Crystals of space group P-3m1: elastic constant C33 and elastic constant C12

The table lists the elastic constant C33 and elastic constant C12 of 16 crystals of space group P-3m1, all calculated with PET-OMAD-S in UPET.

```json
[
  {"crystal": "HgPb2Te3", "C33 (GPa)": 56.93, "C12 (GPa)": 45},
  {"crystal": "BaMg2Sb2", "C33 (GPa)": 61.92, "C12 (GPa)": 21},
  {"crystal": "CaMg2SbAs", "C33 (GPa)": 71.37, "C12 (GPa)": 31},
  {"crystal": "BaMg2As2", "C33 (GPa)": 86.59, "C12 (GPa)": 29},
  {"crystal": "In3Cu2", "C33 (GPa)": 98.20, "C12 (GPa)": 73},
  {"crystal": "BaMg2P2", "C33 (GPa)": 100.76, "C12 (GPa)": 32},
  {"crystal": "Ta3SiB2", "C33 (GPa)": 205.20, "C12 (GPa)": 131},
  {"crystal": "ZnGa2Pt", "C33 (GPa)": 214.41, "C12 (GPa)": 79},
  {"crystal": "Pd3Si2", "C33 (GPa)": 224.73, "C12 (GPa)": 135},
  {"crystal": "BaAl2C2", "C33 (GPa)": 235.26, "C12 (GPa)": 47},
  {"crystal": "W2MoO9", "C33 (GPa)": 313.05, "C12 (GPa)": 114},
  {"crystal": "Hf2VN3", "C33 (GPa)": 390.97, "C12 (GPa)": 162},
  {"crystal": "YSc5N6", "C33 (GPa)": 410.62, "C12 (GPa)": 93},
  {"crystal": "Sc2AlN3", "C33 (GPa)": 458.31, "C12 (GPa)": 122},
  {"crystal": "TiTaN2", "C33 (GPa)": 617.65, "C12 (GPa)": 146},
  {"crystal": "WMo3N4", "C33 (GPa)": 668.14, "C12 (GPa)": 235}
]
```

The calculated elastic constant C33 was highest for WMo3N4 (668.14 GPa) and lowest for HgPb2Te3 (56.93 GPa). In most cases, a higher elastic constant C33 went with a higher elastic constant C12. One counterexample was YSc5N6, whose elastic constant C33 of 410.62 GPa was higher than that of Pd3Si2, at 224.73 GPa. Its elastic constant C12, 93 GPa, was nevertheless lower than the 135 GPa found for Pd3Si2. The series BaMg2P2 100.76 GPa, BaMg2As2 86.59 GPa, BaMg2Sb2 61.92 GPa differed in one element only, taken from successive rows of one group. Each step down gave a lower elastic constant C33. Splitting the table into the 5 crystals that contain nitrogen and the rest gave mean elastic constants C33 of 509.14 GPa and 151.67 GPa.